Results for point defects in crystals that contain gold: substitution energy and maximum gap near the Fermi level

The table lists the substitution energy and maximum gap near the Fermi level of 6 point defects in crystals that contain gold, all calculated with PBEsol in VASP.

| crystal | crystal structure | defect | substitution energy (eV) | max. gap near the Fermi level (eV) |
|---|---|---|---|---|
| V2AlAuO7 | C2 | Zr-doped, cell of 33 atoms | -1.302 | 0.92 |
| YAuO2 | P6_3/mmc | Al-doped, cell of 32 atoms | 2.626 | 1.77 |
| AuBr | – | I-doped, sheet, cell of 36 atoms | 0.033 | 2.00 |
| K3AuO | Pm-3m | F-doped, cell of 35 atoms | -2.433 | 0.53 |
| NaAuO2 | Cmcm | Li-doped, cell of 32 atoms | 0.086 | 0.98 |
| Au3AsS3 | R3c | Pb-doped, cell of 28 atoms | -0.086 | 0.97 |

In most pairs of crystals, the one with the higher substitution energy also has the larger maximum gap near the Fermi level. Compare Al-doped YAuO2 and I-doped AuBr: the substitution energy is 2.626 eV for Al-doped YAuO2 and 0.033 eV for I-doped AuBr, while the maximum gap near the Fermi level is 1.77 eV and 2.00 eV. Against the tendency, the maximum gap near the Fermi level of Al-doped YAuO2 is smaller.

Energies below refer to neutral defects, with atoms added or removed by exchange with the pure elements.